Computed quasiparticle mass enhancement and Sommerfeld coefficient of crystals of space group F-43m

The values of quasiparticle mass enhancement and Sommerfeld coefficient in the table come from PBEsol+DMFT calculations in w2dynamics on 12 crystals of space group F-43m. A relaxation with r2SCAN precedes these calculations and fixes the structures. The DMFT results are for the paramagnetic state at 600 K. The column for mean atomic mass follows directly from each formula and involves no calculation of the crystal.

```json
[
  {"crystal": "TiIrWMo", "mean atomic mass (u)": 130, "mass enhancement": 1.05, "Sommerfeld coefficient γ (mJ/(K²·mol of atoms))": 1.786},
  {"crystal": "Li2GaRh", "mean atomic mass (u)": 47, "mass enhancement": 1.05, "Sommerfeld coefficient γ (mJ/(K²·mol of atoms))": 0.784},
  {"crystal": "TiCu4Pt", "mean atomic mass (u)": 83, "mass enhancement": 1.05, "Sommerfeld coefficient γ (mJ/(K²·mol of atoms))": 0.676},
  {"crystal": "HfInIrRu", "mean atomic mass (u)": 147, "mass enhancement": 1.10, "Sommerfeld coefficient γ (mJ/(K²·mol of atoms))": 0.257},
  {"crystal": "HfTlIrRu", "mean atomic mass (u)": 169, "mass enhancement": 1.11, "Sommerfeld coefficient γ (mJ/(K²·mol of atoms))": 0.312},
  {"crystal": "TiCu4Ag", "mean atomic mass (u)": 68, "mass enhancement": 1.15, "Sommerfeld coefficient γ (mJ/(K²·mol of atoms))": 2.526},
  {"crystal": "LiCoIrSi", "mean atomic mass (u)": 72, "mass enhancement": 1.27, "Sommerfeld coefficient γ (mJ/(K²·mol of atoms))": 0.867},
  {"crystal": "ZrZnNi4", "mean atomic mass (u)": 65, "mass enhancement": 1.39, "Sommerfeld coefficient γ (mJ/(K²·mol of atoms))": 1.778},
  {"crystal": "BaSrHfNbO6", "mean atomic mass (u)": 59, "mass enhancement": 1.40, "Sommerfeld coefficient γ (mJ/(K²·mol of atoms))": 1.062},
  {"crystal": "TiNbCo4", "mean atomic mass (u)": 63, "mass enhancement": 1.43, "Sommerfeld coefficient γ (mJ/(K²·mol of atoms))": 6.154},
  {"crystal": "ZrNi4Cu", "mean atomic mass (u)": 65, "mass enhancement": 1.50, "Sommerfeld coefficient γ (mJ/(K²·mol of atoms))": 2.100},
  {"crystal": "VMnGaNi", "mean atomic mass (u)": 59, "mass enhancement": 1.51, "Sommerfeld coefficient γ (mJ/(K²·mol of atoms))": 3.599}
]
```

A larger Sommerfeld coefficient tends to go with a larger quasiparticle mass enhancement in this set. One exception involves TiIrWMo and HfTlIrRu. The Sommerfeld coefficient of TiIrWMo is larger (1.786 mJ/(K²·mol of atoms) against 0.312 mJ/(K²·mol of atoms)), but its quasiparticle mass enhancement is smaller (1.05 against 1.11).